Using VASP 6.6.1 with PBEsol, I calculated the bulk modulus, Young's modulus, minimum optical phonon frequency and Debye temperature of 12 crystals of space group P4/mmm, and these are the values.

| crystal | bulk modulus (GPa) | Young's modulus (GPa) | min. optical phonon at Γ (cm⁻¹) | elastic Debye temperature (K) |
|---|---|---|---|---|
| TaNbRu6 | 302 | 380.0 | 112 | 464.50 |
| BaNa4S2Cl2 | 23 | 20.0 | -30 | 195.42 |
| YSc2AlN4 | 193 | 346.6 | -186 | 804.86 |
| SrCa | 15 | 17.7 | 109 | 159.64 |
| Cs2ScAgCl6 | 23 | 32.9 | 36 | 203.61 |
| Rb2TaNbO6 | 194 | 314.3 | -224 | 603.56 |
| TaVC2 | 329 | 557.0 | 204 | 706.32 |
| TiVC2 | 295 | 514.5 | 290 | 974.18 |
| AgAu | 147 | 97.4 | 101 | 200.25 |
| TaNbP2 | 192 | 228.2 | -126 | 417.74 |
| HfTaGe2 | 146 | 164.3 | 50 | 295.69 |
| TlCu4S3 | 60 | 49.0 | 32 | 211.96 |

Most crystals with a higher bulk modulus also have a higher Young's modulus. Compared with TiVC2, TaNbRu6 has a higher bulk modulus (302 GPa against 295 GPa) and still a Young's modulus that is lower (380.0 GPa against 514.5 GPa). The phonon frequencies below include negative values where the frequency is imaginary. For those structures, this form is not stable.